This table covers 16 films that contain lithium. Its columns give the electron affinity and band gap. The numbers come from HSE06@PBE calculations run in GPAW. The crystal structures were relaxed before these calculations. This was done with another method, LDA.

| crystal | crystal structure | film | electron affinity (eV) | band gap (eV) |
|---|---|---|---|---|
| Li2HfO3(100) | C2/m | 4.7 Å | 1.111 | 5.9 |
| LiNb2HO6(0001) | – | 9 Å, H at the surface | 3.777 | 5.3 |
| Li2LuCl5(100) | I4/m | 8.1 Å | 3.295 | 5.2 |
| LiNbO3(11-20) | R3c | 10.1 Å | 3.060 | 5.1 |
| LiAsO3(11-20) | R-3 | 9.6 Å | 4.043 | 4.8 |
| LiGaO2(11-20) | R-3m | 7.2 Å | 2.841 | 4.2 |
| KLiNb2O6(0001) | – | 9 Å, K at the surface | 0.433 | 4.1 |
| Li3AlGa2O6(100) | C2/m | 4.3 Å | 2.263 | 3.9 |
| Li2ZrMoO6(11-20) | R-3 | 7.6 Å | 4.037 | 3.9 |
| LiAgS(100) | Cmcm | 4.5 Å | 2.887 | 3.4 |
| Li2NbBiO6(11-20) | R-3 | 5.1 Å | 5.143 | 2.8 |
| RbLiO(11-20) | P6_3/mmc | 5.1 Å | 1.318 | 2.6 |
| LiBSe2(11-20) | P3m1 | 8.8 Å | 2.768 | 2.2 |
| LiZnSb(11-20) | P6_3mc | 4.3 Å | 3.110 | 1.4 |
| Li3Sb(11-20) | P6_3/mmc | 6.8 Å | 3.142 | 1.4 |
| LiSbSe2(010) | Cm | 8.4 Å | 4.511 | 0.4 |

The band gap and the electron affinity do not follow each other in any clear way. Knowing one does not tell you the other in this table. Let us compare averages. The 3 crystals that contain antimony have a mean band gap of 1.1 eV. The rest have a mean band gap of 4.1 eV. Which crystal has the largest band gap? The answer is Li2HfO3(100), with 5.9 eV. The smallest band gap is found for LiSbSe2(010), with 0.4 eV.